# Crystals of three elements: maximum atomic orbital moment and maximum atomic spin moment

We calculated the maximum atomic orbital moment and maximum atomic spin moment of 9 crystals of three elements. The method was PBEsol+SOC, and the program was VASP. The geometries used here come from an earlier relaxation with HSE06. The mean atomic mass is given for reference. It is obtained from the formula, not from the calculations.

| crystal | structure | max. orbital moment of an atom (μB) | max. spin moment of an atom (μB) | mean atomic mass (u) |
|---|---|---|---|---|
| V2CuO6 | P-1 | 0.046 | 0.6 | 29 |
| VSnO4 | Cmmm | 0.031 | 1.0 | 39 |
| La2NiO4 | I4/mmm | 0.079 | 1.2 | 57 |
| Sr3NiO4 | Pm-3m | 0.284 | 1.5 | 48 |
| RePbF6 | R-3m | 0.125 | 2.3 | 63 |
| Mg4VO5 | I4/m | 0.031 | 2.5 | 23 |
| MnCdTe2 | P-4m2 | 0.027 | 4.3 | 106 |
| MnSnO3 | R-3 | 0.000 | 4.5 | 44 |
| Mn2As2O7 | C2/m | 0.000 | 4.5 | 34 |

The maximum atomic orbital moment generally decreases with increasing maximum atomic spin moment. This holds for most, though not necessarily all, of the crystals. Sr3NiO4 and V2CuO6 run against this trend. Sr3NiO4 has the larger maximum atomic spin moment (1.5 μB against 0.6 μB). Yet its maximum atomic orbital moment is larger, at 0.284 μB against 0.046 μB. 3 crystals in the table contain manganese. Their mean maximum atomic spin moment is 4.4 μB. The remaining crystals average 1.5 μB.